The table lists the band gaps of 16 crystals of space group C2/m that contain chlorine, calculated with PBEsol in VASP. Mean atomic masses are obtained from the formula and are not results of the calculations.

| crystal | band gap (eV) | mean atomic mass (u) |
|---|---|---|
| BaFe2P2Cl2 | 0.000 | 54.55 |
| Rb6Br5Cl | 4.112 | 78.98 |
| Sc7Cl10 | 0.000 | 39.36 |
| Cu2Ag3Cl5 | 0.655 | 62.80 |
| Li3Cu2Cl5 | 1.609 | 32.52 |
| Sr2CN2Cl2 | 4.269 | 40.88 |
| CoH4Cl2O2 | 0.191 | 18.43 |
| RbK5Cl6 | 5.042 | 41.14 |
| Cs3P2BrCl8 | 1.890 | 58.87 |
| Zn3As2S2Cl8 | 2.401 | 46.25 |
| Cs3Mg3Br7Cl2 | 3.886 | 73.46 |
| Rb2K3Cl5 | 4.961 | 46.55 |
| Bi4PClO4 | 0.269 | 96.63 |
| Na2Ag3Cl5 | 1.586 | 54.68 |
| Li4BrCl3 | 5.466 | 26.75 |
| MnBiS2Cl | 0.254 | 72.70 |

Across these crystals, the mean atomic mass does not follow the band gap in any clear way.

Calculations with PBEsol usually underestimate band gaps relative to measurement.